## Crystals that contain tantalum, calculated maximum zone-centre phonon frequency without LO shift, elastic constant C12 and elastic constant C44

The following values of maximum zone-centre phonon frequency without LO shift, elastic constant C12 and elastic constant C44 were calculated for 12 crystals that contain tantalum with PET-OMAD-S, using UPET 0.3.1.

```
crystal        structure  max. phonon at Γ, no LO shift (cm⁻¹)  C12 (GPa)  C44 (GPa)
Li2TaNbO6            R-3                                 872.1      49.12      100.9
ZrTaN2             P-3m1                                 716.4     126.11      177.9
Hf4TiTa5Si6           P3                                 406.7     142.87       58.0
Ti2TaNbRu4        P4/mmm                                 291.8     159.69       83.7
HfTa5C6            P-3m1                                 700.2     165.41      214.1
TaNb2N3              R32                                 545.9     177.40      189.1
TaN              WC type                                 533.7     181.50      184.1
TaCo3         Cu3Au type                                 262.4     184.17      191.8
Ta2CuRu           I4/mmm                                 225.8     190.08       86.4
TaC          zinc blende                                 642.2     199.36       86.7
HfTaV2Ge2           P4mm                                 309.1     201.36       83.6
Ta2CuRu             P4mm                                 215.8     214.67      105.6
```

Where the elastic constant C12 is higher, the maximum zone-centre phonon frequency without LO shift is usually lower. The tendency does not hold for TaC and Ti2TaNbRu4. Although TaC has the higher elastic constant C12, 199.36 GPa compared with 159.69 GPa, its maximum zone-centre phonon frequency without LO shift of 642.2 cm⁻¹ is higher than the 291.8 cm⁻¹ of Ti2TaNbRu4.